Below are 9 crystals that contain selenium. The volume per atom and Young's modulus in the table come from PET-MAD-S 1.6 calculations run in UPET.

```
crystal,volume per atom (Å³),Young's modulus (GPa)
Y4P2Se3 (P-43m),32.01,17.2
Ba2Se3S (P1),32.72,32.7
MgPbTeSe (Pmm2),31.01,44.4
Zn4Cd8Te4Se3S5 (P1),27.14,47.4
Mg2SeS (P3m1),24.49,49.8
Sn8Te4Se3S (C2/m),29.54,57.9
Zn4TeSe3 (Pmm2),24.10,72.8
ZnSnSeS (P4/mmm),21.73,76.4
AlGaSeO6 (P-42_1m),9.24,336.0
```

There is a tendency for the Young's modulus to be lower where the volume per atom is larger. An exception to this is Ba2Se3S compared with Y4P2Se3. Its volume per atom is larger (32.72 Å³ against 32.01 Å³), and still its Young's modulus (32.7 GPa) is higher than that of Y4P2Se3 (17.2 GPa). The volume per atom ranges from 9.24 Å³ for AlGaSeO6 up to 32.72 Å³ for Ba2Se3S.